For 6 films with (11-20) faces that contain phosphorus, minimum direct gap, electron affinity and ionisation energy were calculated with PBE+D3(BJ), using GPAW 26.7.0. Before these calculations, each structure was relaxed with PBE.

```
crystal         crystal structure   film  minimum direct gap (eV)  electron affinity (eV)  ionisation energy (eV)
Al3As2P(11-20)               P3m1  4.0 Å                     2.21                   3.715                    5.77
AlInP2(11-20)                 R3m  4.0 Å                     2.15                   3.674                    5.76
GaAlP2(11-20)                 R3m  7.8 Å                     1.74                   4.230                    5.61
GaBP2(11-20)                 P3m1  8.8 Å                     1.08                   4.334                    4.98
In3As2P(11-20)               P3m1  6.5 Å                     0.89                   4.304                    4.94
Ga2PN(11-20)                  R3m  5.3 Å                     0.83                   4.527                    5.20
```

Al3As2P(11-20) has the highest ionisation energy in the table, 5.77 eV, and In3As2P(11-20) the lowest, 4.94 eV. Where the minimum direct gap is larger, the ionisation energy is usually higher too.

GaBP2(11-20) does not fit this trend. Its minimum direct gap is larger than that of Ga2PN(11-20) (1.08 eV against 0.83 eV), yet its ionisation energy is lower (4.98 eV against 5.20 eV). 3 crystals here contain aluminium. Their ionisation energy averages 5.71 eV, against 5.04 eV for the others.